This memo collects calculated volume per atom and density for 19 crystals that contain magnesium. The calculations were run with PET-OMat-S in UPET 0.3.1. The mean atomic mass is taken from the formula of each crystal and was not calculated.

```
crystal              volume per atom (Å³)  density (g/cm³)  mean atomic mass (u)
MgCu2SiSe4 (Pmn2_1)                22.502             4.57                  61.9
Mg4Ni3 (C2/m)                      16.256             3.99                  39.0
Mg2GeO4 (spinel)                   10.385             4.23                  26.5
Mg4CuSe5 (I4/mmm)                  20.150             4.58                  55.6
Mg2ZnCoF8 (P-1)                    11.762             3.82                  27.1
MgAl2 (I4/mmm)                     18.180             2.38                  26.1
MgNiF4 (Cmmm)                      11.438             3.85                  26.5
La2MgGe2 (P4/mbm)                  26.188             5.67                  89.5
Y2MgGeS6 (P-6m2)                   23.876             3.25                  46.7
MgPb2Se3 (P-3m1)                   26.895             6.95                 112.6
Mg4Cd3O7 (Imm2)                    14.120             4.59                  39.0
MgAl2Ge2 (P-3m1)                   20.203             3.67                  44.7
MgCdTeSe (Pmm2)                    31.738             4.49                  85.8
Mg4Hg2Te4SeS (C2)                  32.093             4.83                  93.3
Mg2PbN2 (P-3m1)                    14.912             6.32                  56.8
Mg2ZnCdO4 (Cm)                     13.404             4.50                  36.3
MgGeBiP (R3m)                      26.962             5.19                  84.2
Mg2Co3Cu3C2 (P-4m2)                11.439             6.39                  44.0
Na2MgSe2 (Ibam)                    26.154             2.90                  45.6
```

In most cases, a higher mean atomic mass goes together with a larger volume per atom. Compare Mg2Co3Cu3C2 and MgAl2: the mean atomic mass is higher for Mg2Co3Cu3C2 (44.0 u as opposed to 26.1 u), yet the volume per atom of Mg2Co3Cu3C2 is smaller, at 11.439 Å³ against 18.180 Å³. Averaged over the 6 crystals that contain selenium, the volume per atom is 26.589 Å³, compared with 16.856 Å³ for the rest. The largest volume per atom in the table belongs to Mg4Hg2Te4SeS (32.093 Å³), and the smallest belongs to Mg2GeO4 (10.385 Å³). The mean atomic mass of MgAl2Ge2 (44.7 u) is close to that of Mg2Co3Cu3C2 (44.0 u), but the volume per atom is clearly different, at 20.203 Å³ against 11.439 Å³.

Calculations of this kind do not show whether all of these crystals can be made, and some of them exist only on paper.